**Calculated minimum direct gap, electron affinity and surface energy of films that contain tin**

In this example we computed the minimum direct gap, electron affinity and surface energy of 18 films that contain tin. Every calculation used PBEsol and was run in GPAW.

```
crystal            crystal structure    film  minimum direct gap (eV)  electron affinity (eV)  surface energy (J/m²)
Rb2SnCl6(111)                  Fm-3m   5.8 Å                     2.89                     4.0                   0.06
Cs2SnBr6(111)                  Fm-3m   6.2 Å                     1.79                     4.5                   0.06
Na2CdSnTe4(100)                I-42m   8.2 Å                     1.09                     4.5                   0.18
Ge3Sn2Te3Se2(010)                 Cm   4.2 Å                     0.57                     3.9                   0.24
Cs2SnF6(11-20)                 P-3m1  12.6 Å                     5.20                     2.7                   0.26
Zn2GeSn2O8(100)                 C2/m  10.4 Å                     1.98                     5.3                   0.28
WSnTe2S2(110)                   Imm2   5.4 Å                     0.60                     4.7                   0.29
Ge2SnTe2Se(11-20)               P3m1   8.4 Å                     0.64                     4.1                   0.30
Sn2SeS3(110)                    Imm2  10.5 Å                     0.66                     5.2                   0.35
Sn2S3(010)                      Pnma   7.6 Å                     1.67                     4.2                   0.41
SnPb2Te2Se(10-10)              P-3m1  15.4 Å                     0.40                     4.0                   0.42
Mg2Sn(110)              antifluorite   9.5 Å                     0.29                     3.5                   0.66
MgSnO2(010)                   P2_1/m   3.5 Å                     1.77                     3.0                   0.77
Ca3SnH2(110)                    Cmcm  20.7 Å                     0.21                     2.7                   0.89
Ag3SnP7(010)                  P2_1/m  16.5 Å                     0.26                     4.9                   0.98
Sr2TiSnO6(100)                  I4/m   5.6 Å                     3.20                     2.4                   0.99
In2SiSnO7(010)                    Cm  13.3 Å                     2.05                     5.0                   1.05
CdSnO3(001)                     Pnma   8.2 Å                     0.79                     5.9                   1.23
```

In this set of crystals, the electron affinity told us little about the minimum direct gap. We saw no clear pattern between them. The largest electron affinity in the table belonged to CdSnO3(001), with 5.9 eV, and the smallest to Sr2TiSnO6(100), with 2.4 eV.